These are calculated values, not measured ones: elastic constant C11, lattice parameter a and elastic constant C44 for 9 crystals of space group P4/nbm, computed with MACE-MPA-0 using MACE 0.3.16.

```
crystal  C11 (GPa)  a (Å)  C44 (GPa)
GeCO4          120   4.98      64.62
SnCO4           73   5.23      85.40
LaSi6          140   5.65      18.83
CsErS4          70   5.92      14.40
LaAl6          124   5.97      25.48
PtGe4          109   6.04      22.91
CsErSe4         65   6.24      10.93
NiBi4           97   6.65       3.29
LaIn6           67   6.67      10.93
```

The elastic constant C44 ranges from 3.29 GPa for NiBi4 up to 85.40 GPa for SnCO4. The lattice parameter a and the elastic constant C44 tend to move in opposite directions in this table. Compare LaAl6 with LaSi6: at 5.97 Å against 5.65 Å, the lattice parameter a of LaAl6 is larger, while its elastic constant C44 of 25.48 GPa is higher than the 18.83 GPa of LaSi6. The comparison of PtGe4 with CsErS4 likewise goes against the trend. The lattice parameter a of PtGe4 is larger (6.04 Å vs. 5.92 Å), yet the elastic constant C44 of PtGe4 is higher (22.91 GPa vs. 14.40 GPa).